Below are 8 crystals of two elements. We calculated their minimum direct gaps with r2SCANh, using VASP 6.6.1. Before these calculations, the structures were relaxed with a different method, PBEsol. No calculation is needed for the mean atomic mass. The formula gives it.

| crystal | mean atomic mass (u) | minimum direct gap (eV) |
|---|---|---|
| InSb (zinc blende) | 118 | 0.58 |
| GaSb (zinc blende) | 96 | 0.99 |
| GaAs (zinc blende) | 72 | 1.47 |
| HgN2 (C2/m) | 76 | 1.60 |
| ZnS (zinc blende) | 49 | 3.50 |
| Ta2O5 (Pmmn) | 63 | 3.97 |
| TiO2 (P3_221) | 27 | 4.82 |
| BeSe (zinc blende) | 44 | 5.74 |

Compare the minimum direct gap and mean atomic mass columns. Mostly, where the minimum direct gap is larger, the mean atomic mass is lower. Compare HgN2 (minimum direct gap 1.60 eV, mean atomic mass 76 u) with GaAs (minimum direct gap 1.47 eV, mean atomic mass 72 u). HgN2 has the larger minimum direct gap, yet the higher mean atomic mass. Of all crystals in the table, BeSe has the largest minimum direct gap (5.74 eV). InSb has the smallest minimum direct gap (0.58 eV).